Calculated substitution energy, change in volume per atom and maximum gap near the Fermi level for point defects in crystals that contain molybdenum

This brief covers 14 point defects in crystals that contain molybdenum. Their substitution energy, change in volume per atom and maximum gap near the Fermi level were calculated with rev-vdW-DF2, run in VASP 6.6.1.

```
crystal     crystal structure                                                                 defect  substitution energy (eV)  change in volume (%)  max. gap near the Fermi level (eV)
WMoSe4                  P-6m2                                             Sc-doped, cell of 24 atoms                     −0.43                 1.743                                0.34
WMo3Te5Se3               P3m1                                             Bi-doped, cell of 36 atoms                      1.26                 0.005                                0.34
WMoTe2Se2                P3m1  Ta-doped, +2.25% biaxial strain in the (0001) plane, cell of 24 atoms                     −0.82                −0.855                                0.41
Mo4Te7Se                 P3m1                                              W-doped, cell of 36 atoms                      0.60                 0.009                                0.46
WMoS4                   P-6m2                                             In-doped, cell of 24 atoms                      5.56                 3.167                                0.50
WMoTe3Se                 P3m1                                              S-doped, cell of 24 atoms                     −0.38                −0.710                                0.51
Mo4Te5Se3                  Pm                                             Br-doped, cell of 24 atoms                      0.77                 0.452                                0.52
WMoTeS3                  P3m1                                             Se-doped, cell of 24 atoms                      0.58                 1.095                                0.54
MoTe2                P6_3/mmc                                              I-doped, cell of 24 atoms                      0.59                −0.151                                0.58
WMoTe4                  P-6m2                                             Cr-doped, cell of 24 atoms                      0.69                −0.683                                0.62
W3MoTe2Se6               Pmm2                                              I-doped, cell of 24 atoms                      0.74                −0.480                                0.62
WMoSe2S2                P-6m2                                             Ta-doped, cell of 24 atoms                     −0.94                 0.284                                0.64
MoSe2                P6_3/mmc                                              W-doped, cell of 24 atoms                      0.38                 0.099                                0.82
WMoO6                      Pm                                              V-doped, cell of 32 atoms                      1.43                −0.583                                0.99
```

The substitution energy of In-doped WMoS4 is the highest in the table, at 5.56 eV, and that of Ta-doped WMoSe2S2 the lowest, at −0.94 eV. The data show no evident relation between the substitution energy and the change in volume per atom. The mean substitution energy is 0.13 eV over the 9 crystals that contain selenium and 1.77 eV over the remainder. Defect energies are for neutral defects, with atoms exchanged with the pure elements.